### Computed minimum direct gap, ionisation energy and electron affinity of films that contain hydrogen

I calculated the minimum direct gap, ionisation energy and electron affinity of 7 films that contain hydrogen with r2SCAN, using GPAW, and collected the results in the following table. All crystals had first been relaxed with PBE, and these structures were then used for the calculations.

| crystal | crystal structure | film | minimum direct gap (eV) | ionisation energy (eV) | electron affinity (eV) |
|---|---|---|---|---|---|
| CsH(110) | CsCl type | 16.3 Å | 3.228 | 3.0 | 0.4 |
| RbKH2(11-20) | R-3m | 8.3 Å | 2.948 | 3.5 | 0.5 |
| Rb5H4Cl(001) | I4/mmm | 12.4 Å | 3.223 | 3.8 | 0.5 |
| KBH4(110) | F-43m | 9.4 Å | 6.080 | 6.8 | 0.7 |
| SrH2(311) | fluorite | 10.6 Å | 2.621 | 4.1 | 1.9 |
| BaSrH4(101) | P4/mmm | 14.1 Å | 1.815 | 4.2 | 2.7 |
| ScH2Cl(11-20) | P6/mmm | 7.1 Å | 1.506 | 5.6 | 4.1 |

At the top end, the minimum direct gap of KBH4(110) was 6.080 eV. At the bottom end was ScH2Cl(11-20), with a minimum direct gap of 1.506 eV. Crystals with a larger electron affinity tended to have a smaller minimum direct gap. The trend was broken by KBH4(110) and RbKH2(11-20): although the electron affinity of KBH4(110) (0.7 eV) was larger than that of RbKH2(11-20) (0.5 eV), its minimum direct gap (6.080 eV) was larger than that of RbKH2(11-20) (2.948 eV).